**Crystals of space group Amm2 that contain oxygen: calculated band gaps**

For 13 crystals of space group Amm2 that contain oxygen, we calculated the band gaps with HSE06, using VASP 6.6.1. The results are given below. Structural relaxation had been carried out with r2SCAN before the present calculations. Mean atomic masses are obtained from the formula and are not results of the calculations.

```
crystal     band gap (eV)  mean atomic mass (u)
TiSnO3                2.3                    43
KNbO3                 3.4                    36
BaTi2PbO6             3.6                    54
ZrHfNb2O8             0.0                    49
NbAlPb2O6             2.5                    63
BaTi2SnO6             2.8                    45
Zr2HfVO8              2.3                    45
HfPbO3                3.7                    87
Ba3HfTi2O9            4.1                    55
KScSn2O6              3.0                    42
ZrSn2Pb3O9            3.8                    73
Zr3TiN4O2             2.3                    41
KScZr2O6              5.1                    36
```

Ordering the crystals by mean atomic mass does not produce a recognizable trend in the band gap.